Computed mean nearest-neighbour distance and surface energy across films that contain iridium

Calculated with CHGNet 0.3.0 in the chgnet package, the mean nearest-neighbour distance and surface energy of 6 films that contain iridium are collected in the table below.

| crystal | crystal structure | film | mean nearest-neighbour distance (Å) | surface energy (J/m²) |
|---|---|---|---|---|
| Co3Ir(0001) | P6_3/mmc | 8.2 Å | 2.47 | 1.387 |
| Co2NiIr(110) | Pmmm | 4.2 Å | 2.45 | 1.556 |
| Co3Ir2(001) | Immm | 12.9 Å | 2.44 | 2.164 |
| CoNiIrSi6(100) | Imm2 | 7.6 Å | 2.29 | 0.764 |
| IrWO4(100) | Cmmm | 13.1 Å | 2.00 | 0.862 |
| TiIrO4(100) | Cmmm | 9.6 Å | 1.95 | 0.720 |

Of all entries, Co3Ir(0001) has the largest mean nearest-neighbour distance at 2.47 Å, while TiIrO4(100) has the smallest at 1.95 Å. By and large, mean nearest-neighbour distance increases along with surface energy across these crystals. Against the tendency, Co3Ir2(001) shows a higher surface energy than Co3Ir(0001) (2.164 J/m² vs. 1.387 J/m²), while its mean nearest-neighbour distance is smaller (2.44 Å vs. 2.47 Å).